## Results for crystals of three elements, formation energy, volume per atom, net spin moment per atom and density

With r2SCAN in the unnamed code, the formation energy, volume per atom, net spin moment per atom and density were calculated for 6 crystals of three elements. The results are listed in the table.

| crystal | structure | formation energy (eV/atom) | volume per atom (Å³) | net moment per atom (μB) | density (g/cm³) |
|---|---|---|---|---|---|
| NaCrO2 | R-3m | -2.279 | 10.19 | 0.75 | 4.36 |
| GdGa3O6 | C2/m | -2.404 | 12.51 | 0.70 | 6.14 |
| MoSnO4 | I4_1md | -1.918 | 11.77 | 0.33 | 6.55 |
| Mn4Co3Pd | P4/mmm | -0.225 | 12.40 | 2.16 | 8.42 |
| Nb2CoCu | P4/mmm | 0.032 | 14.85 | 0.48 | 8.62 |
| InFe2Pb | Imm2 | 0.171 | 19.40 | 1.25 | 9.28 |

On the whole, the density is higher in crystals whose volume per atom is larger. The trend is not without exceptions. GdGa3O6 is an exception. Its volume per atom is larger than that of MoSnO4 (12.51 Å³ against 11.77 Å³). Yet its density, 6.14 g/cm³, is lower than that of MoSnO4, 6.55 g/cm³. Density follows from the mean atomic mass and the volume per atom. The mass is divided by the volume. When u and Å³ are the units, multiplication by 1.6605 yields g/cm³. If only the 3 crystals that contain oxygen are taken, the mean volume per atom is 11.49 Å³. For the others, the mean is 15.55 Å³.